Calculations with PBE in the unnamed plane-wave code provided the lattice parameter c and mean nearest-neighbour distance of the 13 crystals with the wurtzite structure collected in the following table.

```
crystal  c (Å)  mean nearest-neighbour distance (Å)
InP       6.90                               2.5780
CdO       5.80                               2.2193
WP        8.16                               2.4008
GeSn      7.21                               2.6860
GaSb      7.22                               2.6868
MgO       5.12                               1.9922
SiSn      7.04                               2.6239
CdS       6.83                               2.5653
ZnSe      6.65                               2.4819
AlAs      6.64                               2.4778
HgS       6.92                               2.5918
LiI       7.40                               2.7884
TaN       6.10                               1.9774
```

Among the crystals in the table, LiI has the largest mean nearest-neighbour distance, at 2.7884 Å, and TaN has the smallest mean nearest-neighbour distance, at 1.9774 Å. The lattice parameter c and the mean nearest-neighbour distance vary largely in the same direction: a larger lattice parameter c usually coincides with a larger mean nearest-neighbour distance. One deviation concerns WP and HgS. The lattice parameter c is larger for WP, at 8.16 Å against 6.92 Å, but the mean nearest-neighbour distance of WP, 2.4008 Å, is smaller than that of HgS, 2.5918 Å.